### A table of band gaps for crystals of space group P6_3/mmc

We calculated the band gaps of 10 crystals of space group P6_3/mmc with GLLB-SC, using GPAW, and collected the results in the table. The structures used here come from an earlier relaxation with PBEsol, a different method. The mean atomic mass column needs no calculation of the crystal. The formula fixes it.

| crystal | mean atomic mass (u) | band gap (eV) |
|---|---|---|
| Li3N | 8.71 | 3.49 |
| Na3P | 24.99 | 2.26 |
| Si | 28.09 | 0.79 |
| Li3Sb | 35.65 | 1.31 |
| MgMoN2 | 37.07 | 1.14 |
| AlAgO2 | 41.71 | 2.73 |
| YCuO2 | 46.11 | 4.91 |
| YAgO2 | 57.19 | 4.43 |
| Rb2S | 67.67 | 5.33 |
| YAuO2 | 79.47 | 4.72 |

The largest band gap in the table belongs to Rb2S (5.33 eV), the smallest to Si (0.79 eV). In most cases a crystal with a higher mean atomic mass than another also has a larger band gap. Li3N and MgMoN2 break the rule: MgMoN2 has a higher mean atomic mass (37.07 u against 8.71 u) and still a smaller band gap (1.14 eV against 3.49 eV). Mean band gap: 4.69 eV for the 3 crystals that contain yttrium, 2.44 eV for all others.